The densities of crystals of space group I-42d

The table below holds 19 crystals of space group I-42d. Its columns give the densities. The values come from calculations with PET-OMat-S+D3(BJ) in UPET 0.3.1. Note the difference in origin: the mean atomic mass is set by the formula, while the other values are calculated.

<table>
<tr><th>crystal</th><th>density (g/cm³)</th><th>mean atomic mass (u)</th></tr>
<tr><td>LiAlS2</td><td>2.126</td><td>25</td></tr>
<tr><td>SiO2</td><td>2.267</td><td>20</td></tr>
<tr><td>LiAlO2</td><td>2.726</td><td>16</td></tr>
<tr><td>NaPN2</td><td>3.187</td><td>20</td></tr>
<tr><td>MgSiAs2</td><td>3.623</td><td>51</td></tr>
<tr><td>KInSe2</td><td>4.075</td><td>78</td></tr>
<tr><td>LiAlTe2</td><td>4.155</td><td>72</td></tr>
<tr><td>NaInSe2</td><td>4.174</td><td>74</td></tr>
<tr><td>MgSnAs2</td><td>4.426</td><td>73</td></tr>
<tr><td>MgGeSb2</td><td>4.540</td><td>85</td></tr>
<tr><td>GaAlN2</td><td>4.726</td><td>31</td></tr>
<tr><td>MgCdTe2</td><td>4.812</td><td>98</td></tr>
<tr><td>AlCuSe2</td><td>4.843</td><td>62</td></tr>
<tr><td>LiInTe2</td><td>4.887</td><td>94</td></tr>
<tr><td>Al2BiSb</td><td>5.220</td><td>96</td></tr>
<tr><td>AlCuTe2</td><td>5.357</td><td>86</td></tr>
<tr><td>GaCuSe2</td><td>5.568</td><td>73</td></tr>
<tr><td>Ga2BiSb</td><td>6.407</td><td>118</td></tr>
<tr><td>Hg2TeSe</td><td>7.820</td><td>152</td></tr>
</table>

The mean atomic mass and the density tend to go together. A higher mean atomic mass mostly comes with a higher density. Compare KInSe2 with GaAlN2. The mean atomic mass of KInSe2 is higher, 78 u against 31 u. But the density of KInSe2 is lower, 4.075 g/cm³ against 4.726 g/cm³. The atoms of KInSe2 are heavier than those of GaAlN2. Yet KInSe2 is the less dense of the two. The reason is volume. Each atom of KInSe2 takes up 31.8 Å³, against 11.0 Å³ for GaAlN2. Density is mean atomic mass over volume per atom, so the extra room decides. Among the crystals that contain gallium, 3 in all, the mean density is 5.567 g/cm³. Among the remaining ones it is 4.265 g/cm³.